Elastic constant C11, formation energy and bulk modulus across a set of crystals of two elements

The table lists 19 crystals of two elements together with their elastic constant C11, formation energy and bulk modulus, as calculated with PBEsol in the unnamed plane-wave code.

| crystal | C11 (GPa) | formation energy (eV/atom) | bulk modulus (GPa) |
|---|---|---|---|
| NbO (Pm-3m) | 587.1 | -2.124 | 264.2 |
| RuW (WC type) | 506.9 | 0.091 | 326.0 |
| CuIr (WC type) | 468.8 | 0.153 | 266.8 |
| WSi2 (P6_222) | 453.5 | -0.382 | 234.7 |
| TaC (zinc blende) | 337.7 | -0.067 | 237.7 |
| CoCu (WC type) | 333.0 | 0.156 | 196.8 |
| TaPt2 (I4/mmm) | 319.9 | -0.750 | 276.6 |
| HfNi2 (cubic Laves) | 307.7 | -0.502 | 197.5 |
| Co3Ge2 (P-6m2) | 295.1 | -0.159 | 189.9 |
| TaNb2 (cubic Laves) | 284.9 | 0.124 | 193.8 |
| V6Mo (R-3) | 270.2 | -0.042 | 209.6 |
| CoSi2 (fluorite) | 262.0 | -0.582 | 194.5 |
| Ta2Al3 (P4/m) | 260.0 | -0.236 | 153.6 |
| Ta2Ga3 (P4/m) | 232.2 | -0.190 | 160.0 |
| InAu2 (I4/mcm) | 170.5 | -0.127 | 105.9 |
| CdS (rock salt) | 143.0 | -0.562 | 84.1 |
| PdTe2 (CdI2 type) | 125.5 | -0.364 | 68.8 |
| MgTi (CsCl type) | 85.7 | 0.288 | 75.0 |
| Li5Zr2 (R-3m) | 49.9 | 0.390 | 26.4 |

The elastic constant C11 ranges from 49.9 GPa for Li5Zr2 up to 587.1 GPa for NbO. On the whole, the elastic constant C11 follows the bulk modulus upward, although some crystals may not fit the trend. Compare TaPt2 with WSi2. The bulk modulus is higher for TaPt2 (276.6 GPa against 234.7 GPa), but the elastic constant C11 of TaPt2 is lower (319.9 GPa against 453.5 GPa). A further exception is V6Mo compared with CoCu. Although the bulk modulus of V6Mo is higher (209.6 GPa versus 196.8 GPa), its elastic constant C11 is lower (270.2 GPa versus 333.0 GPa).